### Calculated maximum shift of a host atom and defect formation energy for a set of copper interstitials

The table below gives the maximum shift of a host atom and defect formation energy of 15 copper interstitials, all calculated with rev-vdW-DF2 in VASP.

```
crystal      crystal structure                             defect  max. shift of a host atom (Å)  defect formation energy (eV)
WO2                   P6_3/mmc  Cu interstitial, cell of 25 atoms                          0.839                           3.0
Mo4Te7S                   P3m1  Cu interstitial, cell of 37 atoms                          0.371                           0.8
TiSnSe2S2                 P3m1  Cu interstitial, cell of 25 atoms                          0.268                          -0.1
NbWTe2Se2                P-6m2  Cu interstitial, cell of 25 atoms                          0.265                           0.1
WMoTe4                   P-6m2  Cu interstitial, cell of 25 atoms                          0.263                           1.5
Pb2SeS                  P4/nmm  Cu interstitial, cell of 33 atoms                          0.249                           1.2
HfPtSe4                  P-3m1  Cu interstitial, cell of 25 atoms                          0.234                           0.5
SnPb2O3                 P2_1/m  Cu interstitial, cell of 25 atoms                          0.207                           2.0
HfNbTe4                  P-6m2  Cu interstitial, cell of 25 atoms                          0.184                           0.0
WS2                   P6_3/mmc  Cu interstitial, cell of 25 atoms                          0.180                           1.8
W2Mo2Te3Se5               P3m1  Cu interstitial, cell of 37 atoms                          0.179                           1.7
ZrTiSeS3                  P3m1  Cu interstitial, cell of 25 atoms                          0.173                          -0.1
WMoSe2S2                  P3m1  Cu interstitial, cell of 25 atoms                          0.171                           1.2
WMoTe3Se                  P3m1  Cu interstitial, cell of 25 atoms                          0.127                           1.5
WMoTe2S2                 P-6m2  Cu interstitial, cell of 25 atoms                          0.111                           1.5
```

I see no clear link between the defect formation energy and the maximum shift of a host atom here. Of the crystals in the table, the Cu interstitial in WO2 has the largest maximum shift of a host atom, 0.839 Å, and the Cu interstitial in WMoTe2S2 the smallest maximum shift of a host atom, 0.111 Å.

The defects are neutral, and their energies are for atoms exchanged with the pure elements.